**Results for crystals that contain germanium: minimum direct gap and volume per atom**

The table below lists the minimum direct gap and volume per atom of 13 crystals that contain germanium, all calculated with PBE+D3(BJ) in Quantum ESPRESSO.

```
crystal,minimum direct gap (eV),volume per atom (Å³)
RbGeBr3 (cubic perovskite),0.4,32.806
CdGeCl2O2 (Pmm2),1.0,17.493
GeSn3S8 (P2/m),1.0,21.735
GeSnS4 (P2/m),1.0,20.952
BaGeCO (P3m1),1.1,17.691
ZnGeN2 (R-3m),1.1,9.550
SiGeN2 (P3m1),1.5,13.189
SiGeN2 (R3m),2.2,13.190
GeC (wurtzite),2.9,11.950
SiGeO4 (Cmmm),3.0,8.717
GeO2 (P6_222),3.2,16.619
GeO2 (P-3m1),3.2,11.268
GeC (P6_3mc),3.2,11.949
```

Crystals with a larger volume per atom tend to have a smaller minimum direct gap, though not in every case. One exception is GeO2 (P6_222). Its volume per atom is larger than that of ZnGeN2 (16.619 Å³ against 9.550 Å³), yet its minimum direct gap is larger (3.2 eV against 1.1 eV). Among the crystals in the table, RbGeBr3 has the largest volume per atom at 32.806 Å³, and SiGeO4 has the smallest at 8.717 Å³.